We start from a table of 14 films that contain indium. For each one it gives the surface energy, ionisation energy, electron affinity and minimum direct gap, as calculated with PBE in CP2K 2026.2.

\begin{tabular}{lrrrrrr}
\hline
crystal & crystal structure & film & surface energy (J/m²) & ionisation energy (eV) & electron affinity (eV) & minimum direct gap (eV) \\
\hline
AlInO3(11-20) & R3m & 8.2 Å & 1.17 & 6.44 & 5.05 & 1.398 \\
CuInS2(110) & I-42d & 3.9 Å & 0.33 & 5.48 & 4.13 & 1.355 \\
GaInN2(100) & Pmn2\_1 & 8.5 Å & 1.24 & 5.48 & 4.74 & 0.735 \\
AlGaInP3(010) & Imm2 & 6.0 Å & 0.80 & 5.36 & 4.85 & 0.817 \\
InCuSe2(110) & I-42d & 4.2 Å & 0.28 & 5.30 & 4.07 & 1.232 \\
GaInSbP(11-20) & R3m & 4.3 Å & 0.22 & 5.19 & 3.64 & 1.599 \\
Al3In2Sb5(11-20) & R3m & 4.5 Å & 0.36 & 5.13 & 3.81 & 1.437 \\
Ga2InAs2P(11-20) & P3m1 & 8.2 Å & 0.47 & 4.96 & 3.79 & 1.171 \\
ScAlIn2N4(010) & Cm & 6.9 Å & 1.30 & 4.96 & 3.69 & 1.266 \\
InAlSb2(11-20) & R3m & 9.1 Å & 0.40 & 4.74 & 3.87 & 1.012 \\
InCu3O2(0001) & R-3m & 6.5 Å & 0.08 & 4.72 & 3.74 & 0.976 \\
YScAlInN4(010) & Cm & 8.8 Å & 1.06 & 4.15 & 2.81 & 1.343 \\
Sc5InN6(010) & Cmmm & 13.7 Å & 1.16 & 3.92 & 3.53 & 0.390 \\
Sc2AlInN4(010) & C2/m & 4.8 Å & 2.23 & 3.86 & 3.58 & 0.282 \\
\hline
\end{tabular}

Of the crystals in the table, AlInO3(11-20) has the highest ionisation energy, 6.44 eV, and Sc2AlInN4(010) the lowest, 3.86 eV. As a rule, the ionisation energy and the electron affinity rise together here, although the rule need not hold for every pair.

A case that runs against it is GaInSbP(11-20), whose ionisation energy of 5.19 eV exceeds the 4.74 eV of InAlSb2(11-20), while its electron affinity of 3.64 eV is smaller than the value for InAlSb2(11-20), 3.87 eV. The 4 crystals that contain scandium have a mean ionisation energy of 4.22 eV. The others have a mean of 5.28 eV.